The rows hold 6 films with (110) faces. Their density of states near the Fermi level and mean nearest-neighbour distance are calculated values, obtained with PBE in GPAW.

```
crystal      crystal structure                    film  DOS within 0.2 eV of the Fermi level (states/eV per atom)  mean nearest-neighbour distance (Å)
K(110)                     bcc                  11.1 Å                                                       0.84                                 4.54
Li3Hg(110)               Fm-3m                   6.9 Å                                                       0.55                                 2.76
HfRu(110)                    –  9 Å, Hf at the surface                                                       0.61                                 2.74
NiCuRu(110)               I4mm                   9.1 Å                                                       1.47                                 2.49
TaNbC2(110)             P4/mmm                  11.2 Å                                                       0.36                                 2.18
CoN(110)           zinc blende                   6.0 Å                                                       0.78                                 1.79
```

Across these rows, mean nearest-neighbour distance and density of states near the Fermi level vary without a clear pattern.